Results for crystals that contain arsenic: mean nearest-neighbour distance and density

We calculated the mean nearest-neighbour distance and density of 12 crystals that contain arsenic with PBE in VASP and give the results in the table. Unlike the other columns, the mean atomic mass comes from the formula, not from the calculations. Some of these crystals exist only on paper. Calculations like these do not show which of them can be made.

| crystal | mean nearest-neighbour distance (Å) | mean atomic mass (u) | density (g/cm³) |
|---|---|---|---|
| Mn2NiAuAs2 (R3m) | 2.4781 | 85.9 | 8.158 |
| CdPb2As2 (Cmc2_1) | 2.8623 | 135.3 | 7.826 |
| Bi6Sb2AsPCl2O8 (P1) | 2.3506 | 90.1 | 7.707 |
| Ti2Co2SbAs (P-4m2) | 2.4809 | 68.4 | 7.149 |
| ZrAs2 (Pnma) | 2.7418 | 80.4 | 6.884 |
| Zn4As2S (P4/mmm) | 2.5752 | 63.3 | 5.290 |
| B5As3N2 (Imm2) | 1.7598 | 30.7 | 4.908 |
| AlGaSbAs (R3m) | 2.5423 | 73.3 | 4.562 |
| Al4Ga2InAs6P (Cm) | 2.4678 | 60.2 | 4.172 |
| Al3GaIn4As2P6 (Pm) | 2.4609 | 59.1 | 4.048 |
| Al3SbAs2O12 (C2) | 1.7380 | 30.3 | 3.313 |
| Al5As2P3 (I-4m2) | 2.4109 | 37.8 | 2.865 |

Crystals with a higher density mostly have a higher mean atomic mass as well, though not in every case. This does not hold for Zn4As2S against AlGaSbAs. With 5.290 g/cm³ its density is higher than the 4.562 g/cm³ of AlGaSbAs, but its mean atomic mass is lower: 63.3 u compared with 73.3 u. Volume per atom: 26.7 Å³ for AlGaSbAs, 19.9 Å³ for Zn4As2S. This explains why AlGaSbAs is the less dense of the two although its atoms are heavier. Density is mass over volume, and here the volume wins. Compare CdPb2As2 and Bi6Sb2AsPCl2O8. Their densities nearly match (7.826 g/cm³ against 7.707 g/cm³), while their mean atomic masses are clearly apart (135.3 u against 90.1 u). The mean density is 3.792 g/cm³ for the 5 crystals that contain aluminium and 6.846 g/cm³ for those that do not. No crystal here has a density above that of Mn2NiAuAs2, which is 8.158 g/cm³, and none has one below that of Al5As2P3, which is 2.865 g/cm³.